**Comparing band gaps across crystals that contain selenium**

We calculated band gaps for 14 crystals that contain selenium. The method was HSE06 and the program was VASP 6.6.1. The results are collected in the table below. A different method, r2SCAN, was used to relax the structures first. The mean atomic mass is not a calculated result. It follows directly from the formula of each crystal.

```
crystal              band gap (eV)  mean atomic mass (u)
BeSe (rock salt)              0.61                 43.99
Cu3AsSe2S2 (Cmm2)             0.00                 60.95
ScAl2GaSe6 (R3)               1.58                 64.25
NbCu3Se3S (R3m)               2.30                 69.06
CaCu2GeSe4 (I-42m)            1.78                 69.46
Mg6Te5Se (Cmmm)               1.18                 71.90
MgCdSe2 (P-4m2)               2.48                 73.66
GaCu2AgSe4 (I-42m)            0.00                 77.57
ZnSn4Se5 (I4/mmm)             0.40                 93.51
Ag2HgSnSe2S2 (Fmm2)           0.63                 94.64
AlAuSe2 (R3m)                 0.00                 95.47
WSe3 (P6/mmm)                 0.00                105.19
CsLaSe2 (R-3m)                2.96                107.44
YTlSe2 (R-3m)                 1.83                112.81
```

Knowing the mean atomic mass of a crystal here tells us little about its band gap. The two are not clearly related.